**Results: maximum atomic spin moment and maximum gap near the Fermi level of hafnium-doped crystals**

The table below lists the maximum atomic spin moment and maximum gap near the Fermi level of 8 hafnium-doped crystals, as calculated with r2SCAN in VASP 6.6.1. Prior to these calculations, the structures had been relaxed using PBEsol.

| crystal | crystal structure | defect | max. spin moment of an atom (μB) | max. gap near the Fermi level (eV) |
|---|---|---|---|---|
| LaYAl2O6 | R32 | Hf-doped, cell of 40 atoms | 0.506 | 4.835 |
| GaIn3Sb4 | P-43m | Hf-doped, cell of 32 atoms | 0.432 | 0.484 |
| YNbO4 | P2_1 | Hf-doped, cell of 24 atoms | 0.240 | 2.799 |
| LaYNb2O8 | C2 | Hf-doped, cell of 24 atoms | 0.199 | 3.877 |
| NaLiTa2O6 | R3 | Hf-doped, cell of 40 atoms | 0.120 | 3.597 |
| Na2TaNbO6 | R3 | Hf-doped, cell of 40 atoms | 0.115 | 4.619 |
| Li2TaNbO6 | R3 | Hf-doped, cell of 40 atoms | 0.110 | 3.798 |
| KNbO3 | P4mm | Hf-doped, cell of 30 atoms | 0.077 | 2.251 |

No tendency linking the maximum atomic spin moment to the maximum gap near the Fermi level could be identified from these data. For the subset of 5 crystals that contain niobium, the average maximum atomic spin moment amounts to 0.148 μB, whereas the other crystals average 0.353 μB.